### Computed change in volume per atom and distance to the site's neighbours for point defects in crystals that contain platinum

Below are change in volume per atom and distance to the site's neighbours for 11 point defects in crystals that contain platinum. All numbers come from our own PBEsol calculations in VASP 6.6.1.

```
crystal,crystal structure,defect,change in volume (%),mean distance to neighbours (Å)
Li2PtH4,I4/mmm,"In-doped, cell of 28 atoms",7.635,1.7747
PtSi,Pnma,25% Pb,12.113,2.8897
Fe2Ni5Pt,Cmmm,12.5% Ru,0.858,2.5427
Al3Ni2Pt,Cmmm,16.7% Ga,0.176,2.7169
Co4PdPt3,Cmmm,16.7% Ni,-2.084,2.5636
Pd2Pt,P-3m1,11.1% Pb,1.843,2.7982
PdPtSi,I-4m2,"Cu-doped, cell of 24 atoms",-0.478,2.4376
NiPdPt2Si4,Pm,12.5% Au,0.683,2.6995
KPt2S3,R-3m,"Se-doped, cell of 24 atoms",0.827,2.4584
MnFeNi5Pt,P4/mmm,5% Li,0.217,2.5248
PdPtIr2Si4,Pm,6.25% In,1.783,2.6981
```

For the distance to the site's neighbours, PtSi with 25% Pb leads the table with 2.8897 Å, and In-doped Li2PtH4 comes last with 1.7747 Å. We find no clear link between the change in volume per atom and the distance to the site's neighbours for these crystals.